## Calculated density of states near the Fermi level, degree of spin polarisation near the Fermi level and net spin moment per atom of crystals of three elements

The 11 crystals of three elements in the table below are compared by their density of states near the Fermi level, degree of spin polarisation near the Fermi level and net spin moment per atom, which were computed with CP2K 2026.2 at the PBE level. All calculations were done on structures that had previously been relaxed with LDA. The mean atomic mass is included for comparison, and it is obtained from the chemical formula rather than from the calculations.

```
crystal            DOS within 0.2 eV of the Fermi level (states/eV per atom)  degree of spin polarisation (%)  net moment per atom (μB)  mean atomic mass (u)
CoRuAs (P4/nmm)                                                        0.872                               24                     0.527                  78.3
Fe3Co4Pt (I4/mmm)                                                      0.589                               51                     1.911                  74.8
ScTa2Fe (P4/mmm)                                                       0.856                                1                     0.250                 115.7
CoWAs (P4/nmm)                                                         0.832                                8                     0.085                 105.9
Mn2CO (R-3m)                                                           0.373                               31                     1.404                  34.5
Fe3Ni4Pt (I4/mmm)                                                      0.655                               55                     1.400                  74.7
Fe2CO (R-3m)                                                           0.864                               79                     0.985                  34.9
Fe5Ni2Pt3 (P2/m)                                                       0.562                               36                     1.632                  98.2
ZrTa2Fe (P4/mmm)                                                       0.873                                2                     0.174                 127.2
Fe2CoCu (Pmmm)                                                         0.819                               38                     1.584                  58.5
HfTa2Fe (P4/mmm)                                                       0.805                                1                     0.162                 149.1
```

In most cases, the crystals with a higher degree of spin polarisation near the Fermi level are also the ones whose net spin moment per atom is larger, so the two properties tend to rise together. One exception can be seen when comparing Fe2CO with Fe5Ni2Pt3. Although Fe2CO has the higher degree of spin polarisation near the Fermi level (79 % against 36 %), its net spin moment per atom of 0.985 μB is smaller than that of Fe5Ni2Pt3, which is 1.632 μB. At 1.911 μB, the net spin moment per atom of Fe3Co4Pt is the largest in the table, whereas CoWAs has the smallest net spin moment per atom, with 0.085 μB.